### Point defects in crystals that contain silicon, calculated change in volume per atom, maximum gap near the Fermi level and distance to the site's neighbours

The change in volume per atom, maximum gap near the Fermi level and distance to the site's neighbours below were calculated for 11 point defects in crystals that contain silicon with PBEsol, using Quantum ESPRESSO 7.5.

```
crystal    crystal structure                                        defect  change in volume (%)  max. gap near the Fermi level (eV)  mean distance to neighbours (Å)
Zn2SiO4                I-42d                    Ge-doped, cell of 28 atoms                  1.55                                 2.5                            1.765
Si2GeO6                   C2                                         25% B                 -6.00                                 4.3                            1.463
SiO2                    Fddd                    Ge-doped, cell of 36 atoms                  1.40                                 5.2                            1.730
ZrSiO4                I4_1/a                     V-doped, cell of 24 atoms                 -3.28                                 1.2                            2.108
ZrHfSi2S2               P4mm                    Sn-doped, cell of 24 atoms                  2.47                                 0.2                            2.827
SiGeO4                  Pmmm                     B-doped, cell of 36 atoms                 -0.51                                 3.1                            1.958
Si3GeO8                  P-4                    As-doped, cell of 24 atoms                  5.20                                 1.7                            2.325
SiN2                    Pa-3                    Sb-doped, cell of 24 atoms                  7.56                                 2.6                            2.150
SiGe5N8                  I-4                                       12.5% S                  9.46                                 0.8                            2.226
Ba2SiO4                 Pnma                     N-doped, cell of 28 atoms                  0.65                                 3.3                            1.723
SiC                     Imm2  25% N, −3% biaxial strain in the (110) plane                 -0.68                                 1.2                            1.867
```

The distance to the site's neighbours is largest for Sn-doped ZrHfSi2S2, at 2.827 Å, and smallest for Si2GeO6 with 25% B, at 1.463 Å. By and large, the crystals with the larger distance to the site's neighbours are those with the smaller maximum gap near the Fermi level. Compare Sb-doped SiN2 with SiC with 25% N. With 2.150 Å, Sb-doped SiN2 has the larger distance to the site's neighbours (against 1.867 Å), yet its maximum gap near the Fermi level of 2.6 eV is larger than the 1.2 eV of SiC with 25% N. Averaged over the 7 crystals that contain oxygen, the distance to the site's neighbours is 1.867 Å. Over the remaining crystals it is 2.268 Å.